The volumes per atom given here for 15 crystals of space group I4mm are results of PBE calculations carried out with VASP 6.6.1. Unlike the other values, the mean atomic mass is obtained from the formula alone.

| crystal | mean atomic mass (u) | volume per atom (Å³) |
|---|---|---|
| TaAl4 | 57.8 | 22.5 |
| InBi3O | 151.6 | 28.4 |
| Mg2BeS3 | 25.6 | 20.4 |
| La2NbO5 | 56.3 | 15.7 |
| GaP | 50.3 | 18.4 |
| LiCl | 21.2 | 17.1 |
| B5P | 14.2 | 13.2 |
| ZrWSi | 101.0 | 17.2 |
| SnSe | 98.8 | 27.8 |
| TiAl3 | 32.2 | 15.9 |
| HfH3F | 40.1 | 11.0 |
| AgCl | 71.7 | 22.8 |
| Sn3PbO4 | 78.4 | 19.7 |
| ZnTl2 | 158.0 | 28.8 |
| Mg3ZnC | 30.1 | 17.6 |

The mean atomic mass mostly increases along with the volume per atom. An exception is Mg2BeS3: its volume per atom is larger than that of La2NbO5 (20.4 Å³ against 15.7 Å³), yet its mean atomic mass is lower (25.6 u against 56.3 u). ZnTl2 has the largest volume per atom of the table, 28.8 Å³, and HfH3F the smallest, 11.0 Å³. The volume per atom of LiCl (17.1 Å³) is close to that of ZrWSi (17.2 Å³), while the mean atomic mass differs markedly: 21.2 u against 101.0 u.